## Crystals that contain tantalum and their calculated densities of states near the Fermi level

The following table gives densities of states near the Fermi level for 9 crystals that contain tantalum. The values were obtained from WC calculations performed with FLEUR. The structures used here are those obtained from an earlier relaxation with r2SCAN. The mean atomic mass requires no calculation beyond the formula and is given for reference.

```
crystal             DOS within 0.2 eV of the Fermi level (states/eV per atom)  mean atomic mass (u)
ScTaN2 (P6_3/mmc)                                                         0.0                    63
Sr2TaFeO6 (P4/mmm)                                                        0.3                    51
Ta6CN2 (P312)                                                             0.3                   125
TaNbC (P3m1)                                                              0.3                    95
TaAl3Ru2 (P4mm)                                                           0.4                    77
Ta2V2CN (P3m1)                                                            0.4                    82
TaNbSi (Ima2)                                                             0.6                   101
TaRu3W4 (P4/mmm)                                                          0.9                   152
Ta3Nb3AlPt (R3)                                                           1.3                   130
```

In general, the density of states near the Fermi level is higher where the mean atomic mass is higher, although the trend is not strict. The tendency does not hold for Ta6CN2 and TaAl3Ru2. Although Ta6CN2 has a higher mean atomic mass (125 u, against 77 u for TaAl3Ru2), its density of states near the Fermi level of 0.3 states/eV per atom is lower than the 0.4 states/eV per atom of TaAl3Ru2.

The density of states near the Fermi level ranges from 0.0 states/eV per atom for ScTaN2 to 1.3 states/eV per atom for Ta3Nb3AlPt. Averaged over the 3 crystals that contain nitrogen, the density of states near the Fermi level is 0.2 states/eV per atom. For the remaining crystals the mean is 0.6 states/eV per atom.